The values in the table were not taken from experiment but calculated with rSCAN in VASP 6.6.1: they gave the minimum direct gaps of 10 crystals of two elements. The structures used here had first been relaxed with a different method, PBE. The mean atomic mass in the table was not a result of the calculations but followed directly from the formula.

| crystal | structure | mean atomic mass (u) | minimum direct gap (eV) |
|---|---|---|---|
| CdS | zinc blende | 72.23 | 1.44 |
| WO3 | P4/ncc | 57.96 | 0.90 |
| WO3 | ReO3 type | 57.96 | 2.01 |
| WO3 | P6/mmm | 57.96 | 1.70 |
| In2O3 | Ia-3 | 55.53 | 1.46 |
| MoSi2 | P6_222 | 50.71 | 0.64 |
| SnO2 | I-4 | 50.24 | 2.75 |
| BeSe | wurtzite | 43.99 | 4.51 |
| ZrO2 | I4_1/amd | 41.07 | 4.62 |
| SiC | P6_3mc | 20.05 | 3.79 |

The table showed a tendency for the mean atomic mass to be lower in crystals whose minimum direct gap was larger. For WO3 (ReO3 type) compared with MoSi2, the tendency was reversed. The minimum direct gap was 2.01 eV against 0.64 eV, while the mean atomic mass was 57.96 u against 50.71 u, so WO3 (ReO3 type) had the larger minimum direct gap and still the higher mean atomic mass.